The table lists surface energy and mean nearest-neighbour distance for 10 films that contain chromium. All values were calculated with SevenNet-0 in SevenNet 0.13.0.

```
crystal         crystal structure    film  surface energy (J/m²)  mean nearest-neighbour distance (Å)
CrB4(110)                    Immm   4.8 Å                    2.5                                 1.76
Ti3CrN4(010)                 C2/m   4.4 Å                    2.3                                 1.99
CrMoSi2(001)                 P2_1   9.4 Å                    1.7                                 2.47
CrMoC2(10-10)               P-3m1   7.3 Å                    1.6                                 2.03
CrGe(001)                   P2_13   9.4 Å                    1.1                                 2.49
CrAs(010)                    Pnma   3.6 Å                    0.8                                 2.43
CrSi(11-20)              P6_3/mmc   4.2 Å                    0.8                                 2.32
CrAu3(111)             Cu3Au type   4.7 Å                    0.7                                 2.88
CrSb2(010)                   Pnnm  13.8 Å                    0.6                                 2.67
NaCrSe2(11-20)               R-3m   7.6 Å                    0.5                                 2.56
```

In general, the higher the surface energy, the smaller the mean nearest-neighbour distance. CrMoSi2(001) and CrSi(11-20) go against this. The surface energy of CrMoSi2(001) is higher, 1.7 J/m² against 0.8 J/m². Yet its mean nearest-neighbour distance is larger, 2.47 Å against 2.32 Å.